**Results table: maximum zone-centre phonon frequencies without LO shift of crystals that contain tungsten**

For 12 crystals that contain tungsten, the maximum zone-centre phonon frequencies without LO shift were calculated in VASP 6.6.1 at the PBE level and are listed below. The column for mean atomic mass follows from each formula and is not an output of the calculations.

| crystal | structure | max. phonon at Γ, no LO shift (cm⁻¹) | mean atomic mass (u) |
|---|---|---|---|
| WGe2 | I4/mmm | 261 | 109.70 |
| TiWO5 | I4mm | 999 | 44.53 |
| WMo | CsCl type | 183 | 139.90 |
| In2WO6 | P4_2/mnm | 798 | 56.61 |
| TiW | Cmme | 207 | 115.85 |
| WMoO6 | Pmm2 | 935 | 46.97 |
| TiAl6W | P4/mmm | 364 | 49.20 |
| WMoN2 | P6_3/mmc | 557 | 76.95 |
| RuW2 | P-3m1 | 176 | 156.25 |
| WTeO6 | R-3 | 922 | 50.93 |
| HfW | Cmmm | 150 | 181.17 |
| W2MoO9 | P-3m1 | 1006 | 50.64 |

Of all entries, W2MoO9 has the highest maximum zone-centre phonon frequency without LO shift at 1006 cm⁻¹, while HfW has the lowest at 150 cm⁻¹. As a general tendency, a higher mean atomic mass goes with a lower maximum zone-centre phonon frequency without LO shift in this table. One exception: In2WO6 has the higher mean atomic mass (56.61 u against 49.20 u for TiAl6W), yet its maximum zone-centre phonon frequency without LO shift (798 cm⁻¹) is higher than that of TiAl6W (364 cm⁻¹). Mean maximum zone-centre phonon frequency without LO shift: 932 cm⁻¹ for the 5 crystals that contain oxygen, 271 cm⁻¹ for all others.